# Crystals that contain palladium: shear modulus and transverse speed of sound

The values in the table are not measured but calculated: shear modulus and transverse speed of sound for 11 crystals that contain palladium, obtained with PET-OMat-S in UPET.

```
crystal,shear modulus (GPa),transverse speed of sound (km/s)
Mn2Ni3Pd2Pt (Pmm2),75,2.63
GaPd2 (P-62m),41,2.00
AgPd2Sn (P4/mmm),32,1.75
MnFe4Pd3Pt2 (Pm),72,2.49
FeCoPd (Imm2),107,3.23
Ti4PdPt3Ge4 (P-43m),56,2.48
FeCo3Ni3Pd (P4mm),78,2.90
Mg2Pd (P6_222),25,2.36
Li3PdRu3O8 (R-3m),24,2.00
ZrPdRuSi2 (I-4m2),84,3.35
Pd6Pt2SiGe7 (Cm),46,2.16
```

If we order the crystals by shear modulus, the transverse speed of sound mostly increases along the list as well. Not every pair follows this. Although GaPd2 has a higher shear modulus than Mg2Pd (41 GPa against 25 GPa), its transverse speed of sound is lower (2.00 km/s against 2.36 km/s). The shear modulus ranges from 24 GPa for Li3PdRu3O8 up to 107 GPa for FeCoPd. The 3 crystals that contain iron have a mean shear modulus of 86 GPa. The others have a mean of 48 GPa.